**Calculated mean nearest-neighbour distance, density and formation energy for crystals of space group P6_322**

The numbers below are calculated, not measured. They give mean nearest-neighbour distance, density and formation energy for 10 crystals of space group P6_322, from PET-OMat-S runs in UPET. The mean atomic mass follows from the formula alone. The calculations don't give it.

```
crystal	mean atomic mass (u)	mean nearest-neighbour distance (Å)	density (g/cm³)	formation energy (eV/atom)
Ni3N	47.5	1.880	8.0	0.01
Pt3N	149.8	2.131	17.8	0.68
ZrMo2N3	54.2	2.214	8.3	-0.79
Zr3N	71.9	2.271	6.5	-0.99
Ta3CoS6	79.4	2.387	7.8	-0.99
Cu5W	83.6	2.586	10.9	0.33
Al5Mo	38.5	2.757	4.2	-0.24
Al5W	53.1	2.759	5.7	-0.15
TaAl5	52.6	2.813	5.4	-0.17
Ca2ZnTe3	88.1	3.112	4.8	-1.05
```

Density and mean nearest-neighbour distance tend to go opposite ways. Where the density is higher, the mean nearest-neighbour distance is usually smaller. Compare Cu5W with Ni3N. Cu5W has a higher density (10.9 g/cm³ against 8.0 g/cm³). Its mean nearest-neighbour distance, though, is larger: 2.586 Å against 1.880 Å. The mean nearest-neighbour distance ranges from 1.880 Å for Ni3N to 3.112 Å for Ca2ZnTe3.